Computed values of minimum optical phonon frequency and Debye temperature for crystals that contain indium

We start with 10 crystals that contain indium. Their minimum optical phonon frequency and Debye temperature were calculated with r2SCAN+D3(BJ)-ATM in the unnamed plane-wave code, and the table shows the results. The mean atomic mass was not obtained from the calculations but simply worked out from each formula.

```
crystal     structure  min. optical phonon at Γ (cm⁻¹)  mean atomic mass (u)  elastic Debye temperature (K)
GaIn3BiAs3       Amm2                             18.9                 106.0                            215
In2SbP          P-4m2                             49.3                  95.6                            241
GaIn3SbAs3       Amm2                             31.5                  95.1                            246
In4SbP3         P-43m                             56.3                  84.2                            269
In3AsP2          Imm2                             59.7                  80.2                            283
Al2InSbP2        P3m1                             48.8                  58.7                            350
ScInN2           P3m1                            127.3                  46.9                            420
ScInO3            R3c                            146.6                  41.6                            533
InBPN            P3m1                            135.0                  42.7                            545
YScInN3          Imm2                            125.1                  48.5                            599
```

The Debye temperature ranges from 215 K for GaIn3BiAs3 up to 599 K for YScInN3. As a rule, though not without exceptions, the crystals whose Debye temperature is higher have a lower mean atomic mass.

YScInN3 and ScInO3 are an example that does not fit. Although the Debye temperature of YScInN3 is higher (599 K, versus 533 K for ScInO3), its mean atomic mass is higher (48.5 u, versus 41.6 u). It helps to split the table in two. Of the crystals, 3 contain nitrogen, and their mean Debye temperature is 521 K, whereas the other crystals have a mean of 305 K. Calculations of this kind do not tell us whether all of these crystals can actually be made, and some of them exist only on paper.